## Computed formation energy and band gap for a set of crystals that contain zinc

The table below lists the formation energy and band gap of 18 crystals that contain zinc, as calculated with r2SCAN in GPAW 26.7.0.

| crystal | structure | formation energy (eV/atom) | band gap (eV) |
|---|---|---|---|
| ZnSiAs2 | Ama2 | −0.2270 | 0.00 |
| Cu2ZnSnSe4 | I-42m | −0.4736 | 0.00 |
| CaZn2 | P6/mmm | −0.2833 | 0.00 |
| Ba2ZnGeO5 | Pmm2 | −2.1419 | 0.00 |
| Zn2CdPb | F-43m | 0.2871 | 0.00 |
| Zn2AsBr | R-3m | −0.3601 | 0.00 |
| Zn3PtTeSe3 | P4/mmm | −0.3634 | 0.00 |
| Zn2PH | P-6m2 | 0.0746 | 0.00 |
| Cu2ZnSnS4 | Pmn2_1 | −0.5885 | 0.42 |
| ZnGaCuSe3 | Cm | −0.6558 | 0.43 |
| ZnCdO2 | Pmc2_1 | −1.3843 | 0.43 |
| Zn3MoN4 | Pmc2_1 | −0.2205 | 0.69 |
| ZnCd5Se4S2 | R3 | −0.7916 | 1.32 |
| HfZnAu2S4 | I-42m | −0.7121 | 1.35 |
| Ca3ZnO4 | Pm-3m | −2.6963 | 1.69 |
| MgZnGeO4 | Cm | −1.9507 | 2.09 |
| MgZn3S4 | Pm | −1.1618 | 2.96 |
| CaZnO2 | I4_1/amd | −2.3253 | 3.02 |

The highest formation energy in this set belongs to Zn2CdPb (0.2871 eV/atom), and the lowest formation energy belongs to Ca3ZnO4 (−2.6963 eV/atom). For most pairs of crystals in the table, the one whose band gap is larger has the lower formation energy. A counterexample appears with Zn3MoN4 and Ba2ZnGeO5: with 0.69 eV against 0.00 eV, Zn3MoN4 has the larger band gap, and still its formation energy is higher, at −0.2205 eV/atom compared with −2.1419 eV/atom. For the 5 entries that contain oxygen, the formation energy averages −2.0997 eV/atom, compared with −0.4212 eV/atom for all other entries. It should be kept in mind that these results do not show whether the crystals can all be made, as some are purely theoretical.